### Calculated substitution energy, change in volume per atom and distance to the site's neighbours for antimony-doped crystals

Here you will find 11 antimony-doped crystals together with their substitution energy, change in volume per atom and distance to the site's neighbours. Every value comes from a MACE-MPA-0 calculation run in MACE.

```
crystal	crystal structure	defect	substitution energy (eV)	change in volume (%)	mean distance to neighbours (Å)
NaSn5	P-42_1m	Sb-doped, cell of 24 atoms	-0.05	-0.092	3.4290
PbTe	rock salt	Sb-doped, cell of 32 atoms	1.27	-0.522	3.2052
Pd5SnP	P4/mmm	Sb-doped, cell of 28 atoms	0.52	0.177	2.8801
CdAs2	I4_122	Sb-doped, cell of 24 atoms	0.20	1.317	2.7905
SiSn	Cm	Sb-doped, cell of 32 atoms	0.09	0.025	2.7321
Ge	P6_3/mmc	Sb-doped, cell of 32 atoms	0.45	1.498	2.6351
Si3Ge2	R-3m	Sb-doped, cell of 30 atoms	0.59	1.550	2.6218
Zn3Ga2Se6	R3	Sb-doped, cell of 33 atoms	1.99	1.408	2.6152
ZnCo2S4	spinel	Sb-doped, cell of 28 atoms	1.89	2.664	2.5261
Ge3C	R3m	Sb-doped, cell of 48 atoms	0.55	1.242	2.3553
SiC	Cm	Sb-doped, cell of 32 atoms	2.56	2.607	2.1532
```

At the upper end of the change in volume per atom range is Sb-doped ZnCo2S4, with 2.664 %. At the lower end is Sb-doped PbTe, with -0.522 %. Looking at distance to the site's neighbours and change in volume per atom side by side, most crystals with a larger distance to the site's neighbours show a smaller change in volume per atom.

One exception is Sb-doped Ge. Its distance to the site's neighbours is larger than that of Sb-doped Ge3C (2.6351 Å against 2.3553 Å), yet its change in volume per atom is larger (1.498 % against 1.242 %). Averaged over the 3 crystals that contain tin, the change in volume per atom is 0.037 %. For the remaining crystals it is 1.470 %.

We treat the defects as neutral and take the pure elements as the source and sink for added or removed atoms.